# Point defects in crystals that contain gallium and their calculated maximum shift of a host atom and defect formation energy

Listed below are maximum shift of a host atom and defect formation energy for 11 point defects in crystals that contain gallium. None of the values is measured, since all come from MACE-MPA-0 calculations in MACE.

| crystal | crystal structure | defect | max. shift of a host atom (Å) | defect formation energy (eV) |
|---|---|---|---|---|
| Be4GaRe | F-43m | Ga vacancy, cell of 23 atoms | 0.02 | 2.49 |
| GaNi7P2 | I4/mmm | Ni vacancy (12-fold site), cell of 49 atoms | 0.04 | 0.96 |
| Ga6SbAs3P2 | P3m1 | As-on-P antisite (site 1 of 2), cell of 36 atoms | 0.07 | 0.03 |
| AlGaCu2S4 | I-4 | Cu vacancy (site 2 of 2), cell of 31 atoms | 0.09 | 0.50 |
| MnGa4 | Im-3m | Mn interstitial, cell of 31 atoms | 0.13 | 0.30 |
| Ga6AsN5 | P3m1 | N vacancy (site 4 of 5), cell of 35 atoms | 0.14 | 3.45 |
| Al4GaSb5 | R3m | Ga vacancy, cell of 39 atoms | 0.26 | 1.56 |
| Al3Ga4As7 | R3m | Ga vacancy (site 4 of 4), cell of 41 atoms | 0.29 | 3.02 |
| ScGaN2 | P3m1 | N interstitial, cell of 37 atoms | 0.63 | 1.92 |
| GaN | rock salt | O interstitial, cell of 33 atoms | 0.72 | 1.04 |
| GaBSb2 | R3m | Sb vacancy (next to 3 B and 1 Ga), cell of 27 atoms | 3.09 | 0.41 |

Within this table, the maximum shift of a host atom and the defect formation energy show no evident correlation. A mean maximum shift of a host atom of 1.14 Å is found for the 3 crystals that contain antimony. The other crystals give a mean of 0.26 Å.

Only neutral defects are treated. The reference for the exchanged atoms is the pure elements.